**Outward shift of the neighbours and gap between filled and empty levels for a set of tellurium vacancies**

The table below lists outward shift of the neighbours and gap between filled and empty levels for 13 tellurium vacancies. All values were calculated at the PBEsol level with VASP.

```
crystal	crystal structure	defect	mean outward shift of neighbours (Å)	gap between filled and empty levels (eV)
ZnCd2Te2Se	P3m1	Te vacancy (next to 1 Cd and 3 Zn), cell of 23 atoms	-0.06	0.81
Bi3SbTe3Se3	–	Te vacancy (next to 4 Bi and 2 Sb), sheet, cell of 19 atoms	-0.13	0.00
BiSbTeSe2	–	Te vacancy (next to 4 Bi and 2 Sb), sheet, cell of 19 atoms	-0.14	0.00
Hg3Te2Se	P3m1	Te vacancy (site 1 of 2), cell of 23 atoms	-0.49	0.00
CaMg5Te6	Cm	Te vacancy (site 2 of 6), cell of 23 atoms	-0.37	0.91
Zn2Hg2Te3S	Pm	Te vacancy (site 2 of 3), cell of 31 atoms	-0.48	0.44
ZnHg4Te5	R3m	Te vacancy (site 1 of 5), cell of 29 atoms	-0.19	0.00
Cd2HgTe2Se	P3m1	Te vacancy (next to 3 Cd and 1 Hg), cell of 23 atoms	-0.32	0.33
Sc2Te2Se	–	Te vacancy (6-fold site), sheet, cell of 34 atoms	0.02	0.37
K4SnTe4	P-43m	Te vacancy, cell of 35 atoms	-0.20	0.51
ZnTe	I-4m2	Te vacancy, +1.5% biaxial strain in the (001) plane, cell of 31 atoms	-0.08	1.47
Cu3TeS3Cl	R3m	Te vacancy, cell of 31 atoms	-0.25	0.00
AgAuTe4	P2/c	Te vacancy (3-fold site), cell of 23 atoms	0.12	0.00
```

No clear dependence of the gap between filled and empty levels on the outward shift of the neighbours can be read from the table. The mean gap between filled and empty levels is 0.68 eV over the 4 crystals that contain zinc and 0.24 eV over all other entries.